Listed here are the band gap, effective hole mass, effective electron mass and volume per atom of 11 crystals that contain oxygen. All values were obtained from LDA calculations run in SIESTA 5.4.2.

| crystal | structure | band gap (eV) | hole mass (mₑ) | electron mass (mₑ) | volume per atom (Å³) |
|---|---|---|---|---|---|
| Mg2ZnCdS2O2 | Pm | 1.2 | 0.58 | 0.20 | 16.49 |
| WO3 | P6/mmm | 0.4 | 1.77 | 0.23 | 14.81 |
| Sr2HfSnO6 | P4/m | 3.4 | 1.09 | 0.45 | 13.11 |
| ScTaSn2O6 | Pmm2 | 1.6 | 0.45 | 0.32 | 13.08 |
| GeSb2O6 | P-31m | 1.2 | 0.69 | 0.52 | 12.97 |
| MgZn2GaInO6 | Pm | 1.1 | 0.92 | 0.21 | 11.60 |
| Zn3GaInO6 | R3m | 1.2 | 1.00 | 0.20 | 11.46 |
| AlBiO3 | R3m | 2.1 | 1.41 | 0.25 | 10.65 |
| ZrHfTiGeO8 | I-4 | 3.1 | 1.87 | 2.09 | 10.21 |
| AlGa2InO6 | R3 | 2.7 | 1.60 | 0.25 | 9.95 |
| CO2 | I-4m2 | 7.5 | 2.01 | 1.15 | 7.75 |

- Of all entries, CO2 has the largest band gap, at 7.5 eV, while WO3 has the smallest band gap, at 0.4 eV.
- On the whole, band gap increases along with effective electron mass: where the effective electron mass is larger, the band gap is usually larger too.
- A counterexample is given by GeSb2O6 and AlGa2InO6. Although GeSb2O6 has the larger effective electron mass (0.52 mₑ against 0.25 mₑ), a smaller band gap is obtained for it (1.2 eV against 2.7 eV).

Measured volumes are usually slightly larger than those from LDA, and measured densities correspondingly slightly lower.